Calculated values of the maximum atomic spin moment and density of states near the Fermi level for 7 point defects in crystals that contain vanadium are summarized below. The calculations used LDA as implemented in CP2K 2026.2. The calculations start from structures that had been relaxed with PBEsol.

| crystal | crystal structure | defect | max. spin moment of an atom (μB) | DOS within 0.4 eV of the Fermi level (states/eV per atom) |
|---|---|---|---|---|
| VGe3 | Pm-3n | V vacancy, cell of 31 atoms | 1.891 | 0.680 |
| Mg4VN4 | P-43m | 25% C | 0.000 | 0.013 |
| VAl3 | I4/mmm | 11.1% Cr | 0.952 | 0.322 |
| V2CO2 | – | Sc-doped, sheet, cell of 20 atoms | 0.539 | 0.566 |
| VSbO4 | I-4m2 | O vacancy (next to 1 Sb and 2 V), cell of 23 atoms | 1.423 | 0.380 |
| VCo4Ni3Si4 | Pm | 25% Cu | 0.153 | 0.765 |
| V2PC | P6_3/mmc | 6.25% Cr | 0.000 | 0.505 |

Sorting the crystals by maximum atomic spin moment does not bring any clear order into their densities of states near the Fermi level.